For 16 point defects in crystals that contain nitrogen, the following table gives the change in volume per atom and distance to the site's neighbours. All values were calculated with LDA, using the unnamed code.

| crystal | crystal structure | defect | change in volume (%) | mean distance to neighbours (Å) |
|---|---|---|---|---|
| Al5GaAs3P2N | Cm | Sn-doped, cell of 36 atoms | 2.080 | 2.5533 |
| Sc3InN4 | Cmmm | Ge-doped, cell of 32 atoms | 5.091 | 2.4566 |
| Ga4PN3 | P-43m | Se-doped, cell of 32 atoms | 4.569 | 2.4178 |
| Sc3In2N5 | R-3m | Cd-doped, cell of 30 atoms | 0.309 | 2.3604 |
| Sc2InN3 | P-3m1 | Zn-doped, +3% biaxial strain in the (0001) plane, cell of 24 atoms | -1.274 | 2.3045 |
| Hf4CN2 | I4/mmm | B-doped, cell of 35 atoms | 1.127 | 2.2961 |
| TiMo3C2N2 | P-3m1 | 12.5% P | 2.597 | 2.2854 |
| Ta2NbN3 | R32 | Zr-doped, cell of 24 atoms | 0.954 | 2.2501 |
| NbN | WC type | 12.5% Zn | -0.659 | 2.2496 |
| Zr3HfTiN5 | R3m | Nb-doped, cell of 40 atoms | -0.412 | 2.2234 |
| WMo3N4 | P3m1 | 4.17% O | 0.208 | 2.2162 |
| Hf3MoN4 | Pmn2_1 | 8.33% Nb | -0.614 | 2.2038 |
| TaCr3CN3 | P3m1 | B-doped, cell of 32 atoms | 0.588 | 2.1570 |
| Al2Ga4PN5 | P3m1 | Zn-doped, cell of 48 atoms | 0.033 | 2.0185 |
| AlGa2N3 | P3m1 | Ti-doped, cell of 48 atoms | 0.593 | 1.9567 |
| H4NF | P6_3mc | S-doped, cell of 36 atoms | 11.439 | 1.6422 |

Ordering the crystals by distance to the site's neighbours does not bring any evident order to their change in volume per atom. The distance to the site's neighbours ranges from 1.6422 Å for S-doped H4NF to 2.5533 Å for Sn-doped Al5GaAs3P2N.